**Effective hole mass and effective electron mass of crystals of three elements**

This table holds the calculated effective hole mass and effective electron mass of 12 crystals of three elements. The calculations were done in VASP at the r2SCAN+D3(BJ) level. No calculation is involved in the mean atomic mass. It is fixed by the formula.

| crystal | structure | hole mass (mₑ) | electron mass (mₑ) | mean atomic mass (u) |
|---|---|---|---|---|
| W4Se7S | R3m | 0.800 | 0.539 | 110.02 |
| AlInTe2 | P-6m2 | 0.315 | 0.366 | 99.25 |
| In8Se7S | R3m | 0.233 | 0.122 | 93.96 |
| GaInSe2 | P-6m2 | 0.303 | 0.130 | 85.62 |
| In2SeS | Pnma | 0.295 | 0.153 | 85.17 |
| Ga3Te2S | C2/m | 0.490 | 0.356 | 82.74 |
| Pt3SnS8 | C2/m | 1.097 | 0.504 | 80.04 |
| Mo2Se3S | Imm2 | 0.862 | 0.646 | 76.81 |
| Al4Sb3As | P-43m | 0.209 | 0.184 | 68.52 |
| GaIn3S4 | Cm | 0.364 | 0.189 | 67.80 |
| ZrHfS4 | P3m1 | 0.821 | 0.718 | 66.33 |
| AlB3As4 | Imm2 | 0.496 | 0.214 | 44.89 |

ZrHfS4 has the largest effective electron mass of all entries (0.718 mₑ), while In8Se7S has the smallest (0.122 mₑ). On the whole, a larger effective hole mass tends to come with a larger effective electron mass. An exception: GaInSe2 has an effective hole mass of 0.303 mₑ and Al4Sb3As one of 0.209 mₑ, so the effective hole mass of GaInSe2 is larger. Even so, the effective electron mass of GaInSe2 (0.130 mₑ) is smaller than that of Al4Sb3As (0.184 mₑ). The tendency also breaks down for Pt3SnS8 and ZrHfS4. Although Pt3SnS8 has a larger effective hole mass than ZrHfS4, 1.097 mₑ versus 0.821 mₑ, its effective electron mass of 0.504 mₑ is smaller than the 0.718 mₑ of ZrHfS4. Averaged over the 5 crystals that contain indium, the effective electron mass is 0.192 mₑ. For the remaining crystals the mean is 0.452 mₑ.